### Surface energy and mean nearest-neighbour distance in a set of films with (10-11) faces

All values in the table are calculated results: the surface energy and mean nearest-neighbour distance of 9 films with (10-11) faces, obtained with PBE in the unnamed code.

```
crystal          crystal structure    film  surface energy (J/m²)  mean nearest-neighbour distance (Å)
Bi(10-11)                     R-3m   7.6 Å                   0.24                                 3.12
Sn4As3(10-11)                 R-3m   3.6 Å                   0.48                                 2.70
GeSb2Se4(10-11)               R-3m   3.5 Å                   0.23                                 2.62
PtAs2(10-11)                 P-3m1  10.5 Å                   0.48                                 2.50
TiCo6Ge6(10-11)             P6/mmm  11.4 Å                   1.50                                 2.40
Ni6MoSi6(10-11)             P6/mmm   7.4 Å                   1.71                                 2.33
Co6MoSi6(10-11)             P6/mmm   3.7 Å                   1.97                                 2.23
TiNiO3(10-11)                  R-3   8.4 Å                   1.07                                 1.87
Al2O3(10-11)                  R-3c   6.0 Å                   1.10                                 1.82
```

In general, the surface energy goes down as the mean nearest-neighbour distance goes up, although not in every case. One case that goes against this is TiCo6Ge6(10-11) compared with TiNiO3(10-11). With a mean nearest-neighbour distance of 2.40 Å against 1.87 Å, TiCo6Ge6(10-11) has the larger mean nearest-neighbour distance, but its surface energy of 1.50 J/m² is higher than the 1.07 J/m² of TiNiO3(10-11). Co6MoSi6(10-11) comes out with the highest surface energy in the table, 1.97 J/m², while GeSb2Se4(10-11) has the lowest, 0.23 J/m².